For 9 crystals of four elements, minimum direct gap, density, mean nearest-neighbour distance and formation energy were calculated with r2SCAN in the unnamed code. The table sums up what came out.

```
crystal      structure  minimum direct gap (eV)  density (g/cm³)  mean nearest-neighbour distance (Å)  formation energy (eV/atom)
Ba2ScSbO6       P4/mmm                     1.40            6.388                               2.1838                     −2.8686
Ba2MgTeO6        Fm-3m                     2.91            6.441                               2.1460                     −2.5212
CaSn2PbO6       P4/mmm                     3.42            7.282                               2.1816                     −1.9384
Na2Nb2S3O3          R3                     1.60            3.751                               2.1613                     −1.7680
AlGaCu2S4        I-42m                     1.31            3.964                               2.2816                     −0.8495
Ti2GaNi2P          R3m                     0.66            6.093                               2.3695                     −0.7914
Cd6TeSeS4         P3m1                     0.22            5.088                               2.5762                     −0.7439
AlGaIn2Se6          R3                     0.34            5.688                               2.5823                     −0.6695
MgZn2Cd2Te5        R3m                     1.30            5.241                               2.7207                     −0.6421
```

Sorting by mean nearest-neighbour distance mostly sorts by formation energy as well: crystals with a larger mean nearest-neighbour distance generally show a higher formation energy. Ba2ScSbO6 goes against this: its mean nearest-neighbour distance is larger than that of Na2Nb2S3O3 (2.1838 Å against 2.1613 Å), yet its formation energy is lower (−2.8686 eV/atom against −1.7680 eV/atom).